### Computed density of states near the Fermi level and volume per atom for crystals of three elements

Here we look at 10 crystals of three elements. For each one, the density of states near the Fermi level and volume per atom were computed with rev-vdW-DF2, using CP2K 2026.2, and the results are collected in the table.

```
crystal	structure	DOS within 0.2 eV of the Fermi level (states/eV per atom)	volume per atom (Å³)
InPt2P	Pmn2_1	0.32	17.44
ZrTaS4	P2/m	0.35	20.36
Ca2GaPb	Amm2	0.35	29.38
SnSeS	P-6m2	0.46	24.28
NbWSe4	Cm	0.53	21.54
TaPtS4	P2/m	0.55	19.62
NbPt6Mo	P-6m2	0.62	15.57
ZrTiSi	P-62m	0.71	17.52
Al2Ru3Mo3	R32	0.82	14.74
Ti2CuRu	P4/mmm	0.97	14.41
```

As a rough rule, crystals with a larger volume per atom tend to have a lower density of states near the Fermi level. NbWSe4 and InPt2P run against this tendency. NbWSe4 has the larger volume per atom of the two (21.54 Å³ and 17.44 Å³), while its density of states near the Fermi level is higher (0.53 states/eV per atom and 0.32 states/eV per atom). InPt2P and ZrTiSi have nearly the same volume per atom, 17.44 Å³ and 17.52 Å³, but clearly different density of states near the Fermi level: 0.32 states/eV per atom against 0.71 states/eV per atom. Scanning the density of states near the Fermi level column, you will find the largest value for Ti2CuRu, at 0.97 states/eV per atom, and the smallest for InPt2P, at 0.32 states/eV per atom.